**Computed change in volume per atom and distance to the site's neighbours of point defects in crystals that contain zinc**

The table lists the change in volume per atom and distance to the site's neighbours of 7 point defects in crystals that contain zinc, which we calculate with PBEsol in ABINIT.

```
crystal	crystal structure	defect	change in volume (%)	mean distance to neighbours (Å)
ZnPbO2	P4/nmm	25% Al, +2% biaxial strain in the (001) plane	1.27	1.90
ZnO	I4/mmm	25% Fe, −0.8% biaxial strain in the (001) plane	1.18	2.14
Zn3Te2Se	Cm	16.7% Ga	2.36	2.69
ScZnInO4	R3m	25% Li	-0.22	2.08
Mg2Zn3CdS6	P3m1	16.7% P	0.21	2.39
ZnCdTeSe	R3m	In-doped, cell of 28 atoms	1.46	2.76
ZnS	P6_3mc	25% Sb	9.20	2.77
```

Where the change in volume per atom is larger, the distance to the site's neighbours is usually larger too. One exception involves ZnPbO2 with 25% Al and Mg2Zn3CdS6 with 16.7% P. The change in volume per atom of ZnPbO2 with 25% Al is larger (1.27 % against 0.21 %), but its distance to the site's neighbours is smaller (1.90 Å against 2.39 Å). The table places ZnS with 25% Sb at the top in distance to the site's neighbours, with 2.77 Å, and ZnPbO2 with 25% Al at the bottom, with 1.90 Å.